# Computed mean nearest-neighbour distance and density for crystals that contain nitrogen

Calculated with PET-OMat-S in UPET 0.3.1, the mean nearest-neighbour distance and density of 15 crystals that contain nitrogen are collected in the table below. The mean atomic mass is not a calculated result but follows from the formula. Calculations of this kind do not show whether all of these crystals can be made, and some exist only on paper.

\begin{tabular}{lrrr}
\hline
crystal & mean atomic mass (u) & mean nearest-neighbour distance (Å) & density (g/cm³) \\
\hline
Hf2MoSiN4 (P4mm) & 67.13 & 2.099 & 10.2 \\
TaNb3N4 (C2) & 64.46 & 2.235 & 9.7 \\
HfPbN2 (Ima2) & 103.43 & 2.130 & 9.4 \\
GaNi3N (Pm-3m) & 51.96 & 2.044 & 8.0 \\
NbVN2 (P-6m2) & 42.97 & 2.122 & 7.3 \\
Zr3Ti2N5 (Immm) & 43.94 & 2.193 & 6.5 \\
ScIn3N4 (Pc) & 55.68 & 2.148 & 5.9 \\
AlGaIn2N4 (Cm) & 47.80 & 1.981 & 5.8 \\
In4AsPN2 (Pm) & 74.15 & 2.311 & 5.7 \\
YSc2AlInN5 (Imm2) & 39.07 & 2.211 & 5.4 \\
GaAlN2 (P-3m1) & 31.18 & 1.917 & 4.8 \\
B3AsN2 (P3m1) & 22.56 & 1.641 & 4.5 \\
ScBN2 (C2/m) & 20.95 & 1.655 & 3.7 \\
MgAl2N2 (R-3m) & 21.26 & 2.017 & 3.1 \\
Mg3H3N (Pm-3m) & 12.85 & 2.110 & 2.0 \\
\hline
\end{tabular}

Taken over the whole table, a higher density is mostly found together with a higher mean atomic mass. The tendency does not hold for In4AsPN2 and GaNi3N. Of the two, In4AsPN2 has the higher mean atomic mass (74.15 u against 51.96 u), while its density is lower: 5.7 g/cm³ against 8.0 g/cm³. For In4AsPN2, the volume per atom is 21.680 Å³, while for GaNi3N it is 10.761 Å³. That difference makes In4AsPN2 the less dense of the two despite its heavier atoms. The density ranges from 2.0 g/cm³ for Mg3H3N to 10.2 g/cm³ for Hf2MoSiN4.